### Calculated surface energy, work function and density of states near the Fermi level for films with (11-20) faces

Table of surface energy, work function and density of states near the Fermi level for 10 films with (11-20) faces. The calculations were done in GPAW 26.7.0 with PBE.

```
crystal            crystal structure   film  surface energy (J/m²)  work function (eV)  DOS within 0.2 eV of the Fermi level (states/eV per atom)
IrRu(11-20)                     R-3m  8.1 Å                   2.94                 4.6                                                       1.35
TaWMo(11-20)                    P3m1  9.1 Å                   2.88                 4.6                                                       0.74
NbP(11-20)                   WC type  6.7 Å                   2.30                 4.0                                                       0.68
TiNbN2(11-20)                   P3m1  6.4 Å                   1.28                 3.4                                                       0.59
Ca2P(11-20)                     R-3m  6.2 Å                   0.66                 2.8                                                       0.58
CaZrCu2Sn2(11-20)                R3m  9.0 Å                   1.21                 3.8                                                       0.56
TaAlSiC(11-20)                   R3m  6.1 Å                   1.83                 4.1                                                       0.43
Al3CuPt(11-20)                  P3m1  4.2 Å                   1.21                 4.6                                                       0.40
InAgAu3(11-20)                  P3m1  9.2 Å                   0.62                 4.6                                                       0.36
AlCu(11-20)                     R-3m  7.0 Å                   1.07                 4.4                                                       0.33
```

On the whole, crystals with a higher density of states near the Fermi level also have a higher surface energy, though not every pair follows this. Ca2P(11-20) and Al3CuPt(11-20) don't fit this. The density of states near the Fermi level of Ca2P(11-20) is higher (0.58 states/eV per atom vs. 0.40 states/eV per atom), but its surface energy of 0.66 J/m² is lower than the 1.21 J/m² of Al3CuPt(11-20). Mean density of states near the Fermi level: 0.39 states/eV per atom for the 3 crystals that contain aluminium, 0.69 states/eV per atom for all others. Of all crystals in the table, IrRu(11-20) has the highest density of states near the Fermi level (1.35 states/eV per atom) and AlCu(11-20) the lowest density of states near the Fermi level (0.33 states/eV per atom).